### Maximum gap near the Fermi level and defect formation energy for a set of silicon vacancies

This table gives the maximum gap near the Fermi level and defect formation energy for 13 silicon vacancies. The values come from calculations with PBEsol, done in VASP.

| crystal | crystal structure | defect | max. gap near the Fermi level (eV) | defect formation energy (eV) |
|---|---|---|---|---|
| Al2SiO5 | P-1 | Si vacancy (site 1 of 2), cell of 31 atoms | 4.4 | 15.2 |
| NbInSi2O8 | I-4m2 | Si vacancy (site 2 of 2), cell of 35 atoms | 2.6 | 14.4 |
| Y2Si2O7 | C2/m | Si vacancy, cell of 32 atoms | 2.4 | 14.3 |
| MgZnSiO4 | Cm | Si vacancy (site 2 of 2), cell of 27 atoms | 1.9 | 12.5 |
| MgSiN2 | Pna2_1 | Si vacancy, cell of 31 atoms | 3.0 | 12.0 |
| ScNbSi2O8 | I-4m2 | Si vacancy (site 2 of 2), cell of 35 atoms | 1.6 | 11.4 |
| Zn2SiGeN4 | Pc | Si vacancy, cell of 31 atoms | 1.9 | 11.4 |
| SiC | R3m | Si vacancy (site 4 of 5), cell of 39 atoms | 0.8 | 7.3 |
| Si3SnC4 | Cm | Si vacancy (site 3 of 3), cell of 31 atoms | 2.0 | 7.0 |
| ZrSiC2 | P3m1 | Si vacancy (site 2 of 2), cell of 31 atoms | 0.8 | 5.9 |
| TiSiC2 | P3m1 | Si vacancy, cell of 35 atoms | 0.5 | 5.1 |
| MgSiP2 | I-42d | Si vacancy, cell of 31 atoms | 1.0 | 3.8 |
| Si7Ge | Cm | Si vacancy (site 5 of 7), cell of 31 atoms | 0.5 | 2.8 |

Most crystals with a larger maximum gap near the Fermi level also have a higher defect formation energy. The rule is not strict. The Si vacancy in Si3SnC4 does not fit the pattern when set beside the Si vacancy in ScNbSi2O8. Its maximum gap near the Fermi level is larger (2.0 eV against 1.6 eV). Its defect formation energy is lower (7.0 eV against 11.4 eV). The Si vacancy in MgSiN2 is another exception. Its maximum gap near the Fermi level is larger than that of the Si vacancy in Y2Si2O7, at 3.0 eV against 2.4 eV. Yet its defect formation energy is lower, at 12.0 eV against 14.3 eV. At the top of the range in defect formation energy stands the Si vacancy in Al2SiO5, with 15.2 eV. At the bottom stands the Si vacancy in Si7Ge, with 2.8 eV. Only neutral defects are considered. Atoms removed or added are exchanged with the pure elements.